The table below lists the formation energy and minimum direct gap of 8 crystals of space group Immm, all calculated with PBEsol in VASP.

| crystal | formation energy (eV/atom) | minimum direct gap (eV) |
|---|---|---|
| Si3GeO8 | -2.55 | 3.802 |
| ZrHf3O8 | -3.60 | 3.735 |
| Mg4ZnO5 | -2.54 | 3.499 |
| Zr2HfTiO8 | -3.42 | 2.623 |
| KIn2Cl3 | -1.16 | 2.035 |
| Y2Al3N5 | -1.27 | 1.252 |
| Pb3TeSe2 | -0.47 | 0.203 |
| Pb5Se4S | -0.54 | 0.171 |

Where the formation energy is higher, the minimum direct gap tends to be smaller. Compare Si3GeO8 with ZrHf3O8. The formation energy is higher for Si3GeO8, -2.55 eV/atom against -3.60 eV/atom, and still the minimum direct gap of Si3GeO8 is larger: 3.802 eV against 3.735 eV. Among the crystals, 4 contain oxygen. Their mean formation energy is -3.03 eV/atom, against -0.86 eV/atom for all the others. The formation energy ranges from -3.60 eV/atom for ZrHf3O8 up to -0.47 eV/atom for Pb3TeSe2.